**Computed Young's modulus and lattice thermal conductivity at 300 K of crystals of space group P-43m that contain arsenic**

Listed below are 6 crystals of space group P-43m that contain arsenic together with their Young's modulus and lattice thermal conductivity at 300 K. These quantities were computed with PET-OMAD-S, and the calculations were run in UPET.

```json
[
  {"crystal": "AlB3As4", "Young's modulus (GPa)": 174.8, "lattice thermal conductivity at 300 K (W/(m K))": 87.38},
  {"crystal": "In4As3P", "Young's modulus (GPa)": 69.4, "lattice thermal conductivity at 300 K (W/(m K))": 24.14},
  {"crystal": "In4AsP3", "Young's modulus (GPa)": 77.4, "lattice thermal conductivity at 300 K (W/(m K))": 39.87},
  {"crystal": "GaIn3As4", "Young's modulus (GPa)": 69.6, "lattice thermal conductivity at 300 K (W/(m K))": 13.04},
  {"crystal": "Al3BAs4", "Young's modulus (GPa)": 107.6, "lattice thermal conductivity at 300 K (W/(m K))": 59.83},
  {"crystal": "Ga3InAs4", "Young's modulus (GPa)": 82.5, "lattice thermal conductivity at 300 K (W/(m K))": 16.74}
]
```

Among the crystals in the table, AlB3As4 has the highest Young's modulus, at 174.8 GPa, and In4As3P has the lowest Young's modulus, at 69.4 GPa. As a rule, though with some deviations, the crystals whose Young's modulus is higher are also those whose lattice thermal conductivity at 300 K is higher. A counterexample is provided by GaIn3As4 and In4As3P. With a Young's modulus of 69.6 GPa, GaIn3As4 exceeds the 69.4 GPa of In4As3P in this respect, yet its lattice thermal conductivity at 300 K is lower: 13.04 W/(m K), as opposed to 24.14 W/(m K) for In4As3P.